### Films with (0001) faces that contain oxygen and their calculated electron affinity, surface energy and band gap

Calculations with PBEsol in the unnamed code supply the electron affinity, surface energy and band gap of 11 films with (0001) faces that contain oxygen, and these values make up the table below.

| crystal | crystal structure | film | electron affinity (eV) | surface energy (J/m²) | band gap (eV) |
|---|---|---|---|---|---|
| SiO2(0001) | P3_221 | 10.9 Å | 4.6 | 2.379 | 3.7 |
| GaInO3(0001) | R-3 | 4.7 Å | 4.0 | 1.271 | 1.4 |
| MgTiO3(0001) | R-3 | 4.6 Å | 1.5 | 1.162 | 3.5 |
| LaOF(0001) | R-3m | 20.1 Å | 1.6 | 0.897 | 4.0 |
| Gd2O3(0001) | P-3m1 | 17.5 Å | 2.8 | 0.871 | 3.0 |
| Y2O3(0001) | P-3m1 | 17.4 Å | 2.1 | 0.868 | 4.3 |
| MgNiO3(0001) | R-3 | 18.0 Å | 6.4 | 0.844 | 0.7 |
| TiZnO3(0001) | R-3 | 4.6 Å | 3.2 | 0.670 | 2.8 |
| Sc2O3(0001) | P-3m1 | 11.1 Å | 3.1 | 0.613 | 3.9 |
| GeO2(0001) | P3_121 | 17.1 Å | 5.0 | 0.603 | 3.4 |
| SnO2(0001) | P3_221 | 12.5 Å | 5.8 | 0.352 | 1.5 |

Among these crystals, Y2O3(0001) has the largest band gap and MgNiO3(0001) the smallest. A general tendency may be observed here: the larger the electron affinity, the smaller, as a rule, the band gap. Consider, as a counterexample, SiO2(0001) and Gd2O3(0001). The electron affinity is 4.6 eV for SiO2(0001) and 2.8 eV for Gd2O3(0001), whereas the band gap is 3.7 eV and 3.0 eV, so the band gap of SiO2(0001) is larger despite its larger electron affinity.